Results for sheets that contain antimony: energy above the bulk and band gap

We computed energy above the bulk and band gap with PBE+D3(BJ) in GPAW for 8 sheets that contain antimony, and the table gives the results.

| crystal | form | energy above the bulk (J/m²) | band gap (eV) |
|---|---|---|---|
| InSb | 2 layers | 0.84 | 0.000 |
| Al2SbAs | 4 layers | 0.45 | 0.000 |
| Sb2Te2S | 3 layers | 0.59 | 0.000 |
| TiZnSb2 | 4 layers | 0.58 | 0.000 |
| ScBiSb2Te3Se3 | 2 layers | 0.46 | 0.242 |
| Bi2Sb2Te5Se | 3 layers | 0.42 | 0.296 |
| Sb4Te3Se2S | single layer | 0.44 | 0.723 |
| ScSb3Te4Se2 | single layer | 0.44 | 0.835 |

On the whole, a crystal with a larger band gap usually has a lower energy above the bulk. The tendency does not hold for ScSb3Te4Se2 compared with Bi2Sb2Te5Se. Although the band gap of ScSb3Te4Se2 is larger, at 0.835 eV against 0.296 eV, its energy above the bulk of 0.44 J/m² is higher than the 0.42 J/m² of Bi2Sb2Te5Se. Of all entries, InSb has the highest energy above the bulk, at 0.84 J/m², and Bi2Sb2Te5Se the lowest, at 0.42 J/m². Among the crystals that contain selenium, 4 in number, the mean energy above the bulk is 0.44 J/m². For the other crystals it is 0.61 J/m².